The table below lists the density and volume per atom of 14 crystals that contain antimony, as calculated with PET-MAD-S 1.6+D3(BJ) in UPET. The mean atomic mass listed here is derived from the formula, not computed by the workflow.

```json
[
  {"crystal": "Bi2Sb2Te5S", "structure": "C2/m", "density (g/cm³)": 6.794, "mean atomic mass (u)": 133, "volume per atom (Å³)": 32.54},
  {"crystal": "BiSbTeSe2", "structure": "R3m", "density (g/cm³)": 6.885, "mean atomic mass (u)": 123, "volume per atom (Å³)": 29.73},
  {"crystal": "Bi3SbTe3S3", "structure": "Pm", "density (g/cm³)": 6.862, "mean atomic mass (u)": 123, "volume per atom (Å³)": 29.71},
  {"crystal": "LuY2Ni3Sb3", "structure": "P3m1", "density (g/cm³)": 8.091, "mean atomic mass (u)": 99, "volume per atom (Å³)": 20.39},
  {"crystal": "InAlSb2", "structure": "R3m", "density (g/cm³)": 5.060, "mean atomic mass (u)": 96, "volume per atom (Å³)": 31.61},
  {"crystal": "AlGa2InSb4", "structure": "P3m1", "density (g/cm³)": 5.310, "mean atomic mass (u)": 96, "volume per atom (Å³)": 30.03},
  {"crystal": "In2SbP", "structure": "P-4m2", "density (g/cm³)": 5.365, "mean atomic mass (u)": 96, "volume per atom (Å³)": 29.59},
  {"crystal": "SbAsSeSI2", "structure": "Pm", "density (g/cm³)": 5.226, "mean atomic mass (u)": 94, "volume per atom (Å³)": 29.73},
  {"crystal": "Ga3In3Sb2P4", "structure": "Cm", "density (g/cm³)": 5.049, "mean atomic mass (u)": 77, "volume per atom (Å³)": 25.24},
  {"crystal": "Al4BSb5", "structure": "Imm2", "density (g/cm³)": 4.550, "mean atomic mass (u)": 73, "volume per atom (Å³)": 26.55},
  {"crystal": "AlGaSbP", "structure": "P3m1", "density (g/cm³)": 4.292, "mean atomic mass (u)": 62, "volume per atom (Å³)": 24.13},
  {"crystal": "TaSbO5", "structure": "I4mm", "density (g/cm³)": 4.987, "mean atomic mass (u)": 55, "volume per atom (Å³)": 18.20},
  {"crystal": "Al4SbAs2P", "structure": "Pmm2", "density (g/cm³)": 3.638, "mean atomic mass (u)": 51, "volume per atom (Å³)": 23.42},
  {"crystal": "Al3SbP2", "structure": "Imm2", "density (g/cm³)": 3.207, "mean atomic mass (u)": 44, "volume per atom (Å³)": 22.84}
]
```

In general, a higher mean atomic mass goes along with a larger volume per atom in these crystals, with some exceptions. A counterexample appears with LuY2Ni3Sb3 and Al4BSb5: with 99 u against 73 u, LuY2Ni3Sb3 has the higher mean atomic mass, and still its volume per atom is smaller, at 20.39 Å³ compared with 26.55 Å³. Another case that does not follow the tendency involves Bi3SbTe3S3 and InAlSb2. The mean atomic mass of Bi3SbTe3S3 is higher (123 u against 96 u), but its volume per atom of 29.71 Å³ is smaller than that of InAlSb2, which is 31.61 Å³. The 3 crystals that contain sulfur have a mean volume per atom of 30.66 Å³, while the remaining crystals average 25.61 Å³. Among all entries, Bi2Sb2Te5S shows the largest volume per atom and TaSbO5 the smallest volume per atom, with values of 32.54 Å³ and 18.20 Å³ respectively.